## Fermi velocity and density of states near the Fermi level for a set of crystals of two elements

Here you will find 9 crystals of two elements with their Fermi velocity and density of states near the Fermi level, each value calculated using PBE as implemented in SIESTA. The crystal structures were relaxed beforehand with PBEsol, a different method from the one used for the values here.

| crystal | mean Fermi velocity (×10⁵ m/s) | DOS within 0.2 eV of the Fermi level (states/eV per atom) |
|---|---|---|
| MgTi (CsCl type) | 2.072 | 0.8 |
| TiW (P2_1/m) | 3.372 | 1.2 |
| FeNi3 (R-3m) | 2.814 | 1.2 |
| In2Hg (I4/mmm) | 13.087 | 0.4 |
| PtBi2 (I4/mmm) | 7.910 | 0.4 |
| TaMo2 (I4/mmm) | 7.951 | 0.4 |
| NiMo (P4/mmm) | 3.922 | 1.1 |
| NbRh3 (Cu3Au type) | 5.267 | 0.6 |
| HfN (rock salt) | 11.132 | 0.3 |

By and large, the Fermi velocity and the density of states near the Fermi level move in opposite directions here: where the Fermi velocity is higher, the density of states near the Fermi level is usually lower. Compare TiW with MgTi. The Fermi velocity is 3.372 ×10⁵ m/s for TiW and 2.072 ×10⁵ m/s for MgTi, so TiW has the higher Fermi velocity. Even so, its density of states near the Fermi level is higher: 1.2 states/eV per atom against 0.8 states/eV per atom.